The following table gives calculated values for 7 crystals of two elements: the band gaps, obtained with r2SCAN+D3(BJ) in GPAW 26.7.0. The geometry of each crystal was taken from a previous relaxation with PBEsol. Of the listed quantities, the mean atomic mass is the one that does not depend on the calculations, since the formula determines it.

| crystal | structure | band gap (eV) | mean atomic mass (u) |
|---|---|---|---|
| CaBi3 | Cu3Au type | 0.0 | 166.8 |
| ZnTe | wurtzite | 2.0 | 96.5 |
| SrCl2 | fluorite | 6.0 | 52.8 |
| AlAs | Cmcm | 0.0 | 51.0 |
| GaN | wurtzite | 2.5 | 41.9 |
| Na2S | antifluorite | 3.1 | 26.0 |
| Li3Al2 | R-3m | 0.0 | 15.0 |

Comparing the band gap with the mean atomic mass, no clear pattern appears in these data.